## The density and volume per atom of crystals of space group I4/mcm

The table lists 13 crystals of space group I4/mcm with their density and volume per atom. All values were calculated with vdW-DF-cx in SIESTA.

\begin{tabular}{lrr}
\hline
crystal & density (g/cm³) & volume per atom (Å³) \\
\hline
KP3 & 1.20 & 45.83 \\
CsAgF3 & 5.69 & 17.39 \\
GaTlTe2 & 7.26 & 30.25 \\
GaAgTe2 & 7.12 & 25.25 \\
LuScO3 & 6.79 & 13.11 \\
LuYO3 & 7.55 & 13.71 \\
LaAlO3 & 6.49 & 10.94 \\
AlGaO3 & 5.05 & 9.52 \\
CsPbF3 & 5.87 & 22.46 \\
KN3 & 1.22 & 27.55 \\
LiGaTe2 & 5.28 & 26.10 \\
AgAuF4 & 7.12 & 14.80 \\
GaInTe2 & 6.21 & 29.38 \\
\hline
\end{tabular}

No clear link between the volume per atom and the density appears in these results. We compute density from two numbers: the mean atomic mass and the volume per atom. The mass in u divided by the volume in Å³, times 1.6605, gives g/cm³. Of all crystals in the table, LuYO3 has the highest density and KP3 the lowest.